PBEsol calculations in VASP give the change in volume per atom, maximum atomic spin moment and density of states near the Fermi level shown below for 16 nickel-doped crystals.

```
crystal     crystal structure                      defect  change in volume (%)  max. spin moment of an atom (μB)  DOS within 0.4 eV of the Fermi level (states/eV per atom)
MnCoTe           half-Heusler  Ni-doped, cell of 24 atoms                 0.881                             3.523                                                      0.388
TiNbAl3Co3               R-3m  Ni-doped, cell of 32 atoms                 0.252                             0.189                                                      0.738
CaCo2As2               I4/mmm  Ni-doped, cell of 25 atoms                 0.186                             0.678                                                      0.651
Al4Co2AgRu               R-3m  Ni-doped, cell of 32 atoms                 0.182                             0.436                                                      0.508
Fe7Co                   Im-3m  Ni-doped, cell of 32 atoms                 0.121                             2.372                                                      0.878
LaCoCuSi2               I-4m2  Ni-doped, cell of 25 atoms                 0.101                             0.589                                                      0.669
Co                      Fd-3m  Ni-doped, cell of 24 atoms                 0.097                             1.775                                                      1.259
TaCo2             cubic Laves  Ni-doped, cell of 24 atoms                 0.089                             0.255                                                      1.373
CoRh                     R-3m  Ni-doped, cell of 32 atoms                -0.008                             1.731                                                      1.431
Fe3CoB4                  Amm2  Ni-doped, cell of 24 atoms                -0.075                             0.867                                                      0.693
SrMnCoAs2               I-4m2  Ni-doped, cell of 25 atoms                -0.141                             1.153                                                      0.701
FePd                     R-3m  Ni-doped, cell of 32 atoms                -0.202                             2.880                                                      0.939
Fe3Sn                P6_3/mmc  Ni-doped, cell of 24 atoms                -0.244                             2.248                                                      0.805
MgAuPd6                P4/mmm  Ni-doped, cell of 32 atoms                -0.733                             0.524                                                      0.916
FeW3                    Fm-3m  Ni-doped, cell of 32 atoms                -1.261                             1.828                                                      0.811
LiFeAs                 P4/nmm  Ni-doped, cell of 24 atoms                -3.201                             1.181                                                      0.650
```

The largest maximum atomic spin moment belongs to Ni-doped MnCoTe (3.523 μB), the smallest to Ni-doped TiNbAl3Co3 (0.189 μB). In this set, the maximum atomic spin moment does not follow the change in volume per atom in any clear way.